Table of effective hole mass, effective electron mass and minimum direct gap, single layers

7 single layers are listed below with their effective hole mass, effective electron mass and minimum direct gap. All values were calculated with WC in FLEUR MaX-R8.1. Before these calculations, each structure was relaxed with PBEsol.

```
crystal  hole mass (mₑ)  electron mass (mₑ)  minimum direct gap (eV)
SrBiS2F             0.1               0.102                     0.79
PbTe                0.4               0.122                     1.05
HfSe2               0.2               0.297                     1.39
ScSbSe3             0.4               0.187                     1.39
ScSbS3              0.5               0.277                     1.62
HfS2                0.2               0.395                     1.96
HfO2                1.6               1.404                     5.13
```

- A larger effective electron mass mostly goes with a larger minimum direct gap in this table.
- One case against the trend: for HfSe2 the effective electron mass is 0.297 mₑ and the minimum direct gap is 1.39 eV, for ScSbS3 the effective electron mass is 0.277 mₑ and the minimum direct gap is 1.62 eV. The larger effective electron mass here comes with the smaller minimum direct gap.
- The largest minimum direct gap belongs to HfO2, at 5.13 eV. The smallest minimum direct gap belongs to SrBiS2F, at 0.79 eV.
- Averaged over the 3 crystals that contain hafnium, the minimum direct gap is 2.83 eV. Averaged over the others, it is 1.21 eV.